We calculated net spin moments per atom for 10 crystals of space group I4/mmm with r2SCAN, using VASP, and put the results in the table below. All structures had already been relaxed with PBE+U before these calculations. The mean atomic mass is fixed by the formula alone and isn't an output of the calculations.

\begin{tabular}{lrr}
\hline
crystal & mean atomic mass (u) & net moment per atom (μB) \\
\hline
Cs2NiF4 & 57.21 & 0.000 \\
Cs3CoF6 & 57.17 & 0.000 \\
Cs2CoPdF6 & 54.52 & 0.000 \\
Cs3Ni2F7 & 54.09 & 0.000 \\
V2PbF8 & 41.92 & 0.363 \\
Sr3Ni2O5F2 & 41.52 & 0.167 \\
Y4Ni3O10 & 40.69 & 0.235 \\
Sr4Ti2MnO10 & 38.89 & 0.180 \\
SrCaCr2F10 & 30.12 & 0.428 \\
Ca4Mn3O10 & 28.54 & 0.178 \\
\hline
\end{tabular}

If you only looked at mean atomic mass, you'd call V2PbF8 (41.92 u) and Sr3Ni2O5F2 (41.52 u) alike. Their net spin moment per atom of 0.363 μB and 0.167 μB says otherwise. Mean atomic mass and net spin moment per atom mostly pull in opposite directions in this table. V2PbF8 and Ca4Mn3O10 don't follow the trend. The mean atomic mass of V2PbF8 is 41.92 u, that of Ca4Mn3O10 28.54 u, yet V2PbF8 has the larger net spin moment per atom: 0.363 μB against 0.178 μB. Of the crystals listed, 4 contain caesium. Their net spin moment per atom averages 0.000 μB, against 0.259 μB for the remaining ones.